The following table gathers the maximum atomic spin moment and gap between filled and empty levels of 9 point defects in crystals that contain oxygen. All values come from calculations with HSE03, carried out in VASP. The crystal structures used here had been relaxed beforehand with r2SCAN.

```
crystal     crystal structure                              defect  max. spin moment of an atom (μB)  gap between filled and empty levels (eV)
Mg3Ti2O7               Cmc2_1                             12.5% V                               1.0                                      2.68
HfO2                   Pca2_1        Hf vacancy, cell of 23 atoms                               0.8                                      0.81
LiHO                        –  H vacancy, sheet, cell of 23 atoms                               0.7                                      3.28
KLaTi2O6               P4/mmm           N-doped, cell of 40 atoms                               0.6                                      0.80
YScO3                  P2_1/m         Y vacancy, cell of 29 atoms                               0.4                                      1.33
TiO2                 I4_1/amd          Au-doped, cell of 30 atoms                               0.4                                      1.46
Sr3HfTi2O9              P-3m1          Bi-doped, cell of 30 atoms                               0.2                                      0.67
Na2MoO4                spinel          Ta-doped, cell of 56 atoms                               0.2                                      0.59
LiNbO2               P6_3/mmc          Cl-doped, cell of 32 atoms                               0.2                                      0.00
```

We can see a general tendency here: where the gap between filled and empty levels is larger, the maximum atomic spin moment is mostly larger as well. The tendency does not hold for Au-doped TiO2 and the Hf vacancy in HfO2. With a larger gap between filled and empty levels (1.46 eV against 0.81 eV), Au-doped TiO2 still has a smaller maximum atomic spin moment (0.4 μB against 0.8 μB). The gap between filled and empty levels is largest for the H vacancy in LiHO, where it reaches 3.28 eV, and smallest for Cl-doped LiNbO2, where it comes to 0.00 eV.